Here we have 16 carbon vacancies in crystals that contain nitrogen, and for each of them the defect formation energy, maximum shift of a host atom and outward shift of the neighbours as calculated with PET-OMat-S. The calculations were run in UPET 0.3.1.

| crystal | crystal structure | defect | defect formation energy (eV) | max. shift of a host atom (Å) | mean outward shift of neighbours (Å) |
|---|---|---|---|---|---|
| Nb6C5N | P-31m | C vacancy (site 1 of 3), cell of 35 atoms | 0.51 | 0.099 | 0.039 |
| TaNb2CN2 | Immm | C vacancy, cell of 29 atoms | 0.55 | 0.102 | -0.056 |
| Ti5C2N3 | C2/m | C vacancy, cell of 29 atoms | 1.01 | 0.102 | 0.098 |
| Ti3CN2 | P-3m1 | C vacancy, cell of 23 atoms | 1.05 | 0.079 | 0.077 |
| ZrTi3C3N | R3m | C vacancy (site 1 of 3), cell of 31 atoms | 1.09 | 0.101 | 0.090 |
| Hf2Ti2C3N | R3m | C vacancy (site 3 of 3), cell of 31 atoms | 1.43 | 0.088 | 0.073 |
| Zr8C3N5 | Cm | C vacancy (site 3 of 3), cell of 31 atoms | 1.46 | 0.107 | 0.082 |
| CrMo3C2N2 | P-6m2 | C vacancy, cell of 31 atoms | 1.48 | 0.062 | 0.039 |
| Hf2Ti2CN3 | R3m | C vacancy, cell of 31 atoms | 1.51 | 0.112 | 0.079 |
| Ti4Cr2CN | P-3m1 | C vacancy, cell of 31 atoms | 1.78 | 0.071 | 0.068 |
| Zr2HfCN2 | P-3m1 | C vacancy, cell of 23 atoms | 1.81 | 0.070 | 0.069 |
| Hf2TiCN2 | P-3m1 | C vacancy, cell of 23 atoms | 1.89 | 0.054 | 0.051 |
| TaNbCN | Pmm2 | C vacancy, cell of 31 atoms | 2.12 | 0.033 | 0.019 |
| Hf2CN | R-3m | C vacancy, cell of 27 atoms | 2.19 | 0.085 | 0.083 |
| Ta3CN2 | R32 | C vacancy, cell of 23 atoms | 2.54 | 0.024 | 0.021 |
| Hf4Al2CN | P-3m1 | C vacancy, cell of 31 atoms | 3.15 | 0.051 | 0.051 |

As a rule, though not a strict one, the crystals with a larger maximum shift of a host atom are those with a lower defect formation energy. One exception is the C vacancy in Hf2Ti2CN3 compared with the C vacancy in Nb6C5N. Although the maximum shift of a host atom of the C vacancy in Hf2Ti2CN3 is larger, at 0.112 Å against 0.099 Å, its defect formation energy of 1.51 eV is higher than the 0.51 eV of the C vacancy in Nb6C5N. The defects are neutral, and their energies refer to atoms exchanged with the pure elements.